The following table contains the transverse speed of sound and melting point of 8 crystals with the rock-salt structure. These values were obtained by calculation with r2SCAN, run in VASP. A machine-learned potential gave a first melting point, which was then corrected to r2SCAN.

| crystal | transverse speed of sound (km/s) | melting point (K) |
|---|---|---|
| KBr | 1.8 | 907.00 |
| KF | 2.7 | 1045.52 |
| PbS | 2.1 | 1327.64 |
| MgS | 4.7 | 2080.05 |
| CaSe | 3.1 | 2503.34 |
| SrS | 3.1 | 2632.16 |
| CaS | 4.1 | 2678.56 |
| CaO | 5.0 | 2968.61 |

No crystal in the table exceeded CaO in transverse speed of sound (5.0 km/s), and none fell below KBr (1.8 km/s). On the whole, where the melting point was higher, the transverse speed of sound was higher too. This tendency did not hold for SrS and MgS. Although SrS had the higher melting point (2632.16 K against 2080.05 K), its transverse speed of sound of 3.1 km/s was lower than the 4.7 km/s of MgS. Averaged over the 3 crystals that contain calcium, the transverse speed of sound was 4.1 km/s, and over the remaining ones 2.9 km/s.